**Computed c-axis thermal expansion coefficient at 300 K, elastic constant C44, elastic constant C12 and heat capacity at 300 K of crystals of space group P3m1**

The following 8 crystals of space group P3m1 were calculated with PBEsol in VASP. The table gives their c-axis thermal expansion coefficient at 300 K, elastic constant C44, elastic constant C12 and heat capacity at 300 K.

```
crystal	c-axis thermal expansion coefficient at 300 K (×10⁻⁶/K)	C44 (GPa)	C12 (GPa)	isobaric heat capacity at 300 K (J/(K·mol of atoms))
GaAlSb2	5	23	35	23
MgZnTe2	2	12	32	24
GaBPN	3	85	79	17
Ga2BAs3	5	48	46	22
Al3As2P	4	36	50	22
BaGaSnH	21	35	23	20
Si7Ge	3	47	53	20
Al2GaP3	3	42	55	21
```

Across the table, GaBPN is at the top end of the elastic constant C12 range with 79 GPa, and BaGaSnH is at the bottom end with 23 GPa. Ranked by elastic constant C12, the crystals largely follow the same ranking in elastic constant C44, but the match is not exact. Compare Al2GaP3 and Ga2BAs3: the elastic constant C12 is 55 GPa for Al2GaP3 and 46 GPa for Ga2BAs3, so Al2GaP3 has the higher elastic constant C12. Its elastic constant C44 is nevertheless lower, at 42 GPa against 48 GPa. Splitting the table, the 3 crystals that contain phosphorus give a mean elastic constant C12 of 61 GPa and the others a mean of 38 GPa.